Films that contain tantalum: calculated work function and density of states near the Fermi level

Using VASP 6.6.1 with PBEsol, we calculated the work function and density of states near the Fermi level of 13 films that contain tantalum, and the results are collected in the table. Geometries come from an earlier relaxation with PBE.

| crystal | crystal structure | film | work function (eV) | DOS within 0.2 eV of the Fermi level (states/eV per atom) |
|---|---|---|---|---|
| Ta2Nb3N5(11-20) | – | 8 Å, Ta at the surface | 4.240 | 0.46 |
| TaIrSi2(100) | Pmn2_1 | 8.3 Å | 4.773 | 0.57 |
| TaMo(010) | Cmmm | 9.3 Å | 4.740 | 0.81 |
| TaSi2(0001) | P6_222 | 6.6 Å | 4.287 | 0.86 |
| Sc2Hf3Ta3(0001) | – | 10 Å, Ta at the surface | 3.862 | 1.21 |
| TiTaSi2(100) | Cmmm | 10.7 Å | 4.164 | 0.66 |
| TaWSi2Ge2(100) | – | 8 Å, Ge at the surface | 4.377 | 0.69 |
| TiTaN2(10-10) | P-3m1 | 5.1 Å | 4.226 | 0.69 |
| TiTa2W3(100) | P2/m | 8.4 Å | 3.957 | 1.14 |
| TaW2N3(10-10) | P-62c | 4.3 Å | 4.094 | 0.51 |
| ZrHf2TaSi4(010) | – | 11 Å, Ta at the surface | 4.476 | 0.66 |
| TaNbC2(11-20) | P-6m2 | 5.6 Å | 4.138 | 0.27 |
| TiTaRu2(110) | – | 9 Å, Ta at the surface | 4.800 | 0.59 |

Sc2Hf3Ta3(0001) has the highest density of states near the Fermi level in the table, at 1.21 states/eV per atom, and TaNbC2(11-20) the lowest, at 0.27 states/eV per atom. Sorted by density of states near the Fermi level, the crystals fall in no recognizable order of work function.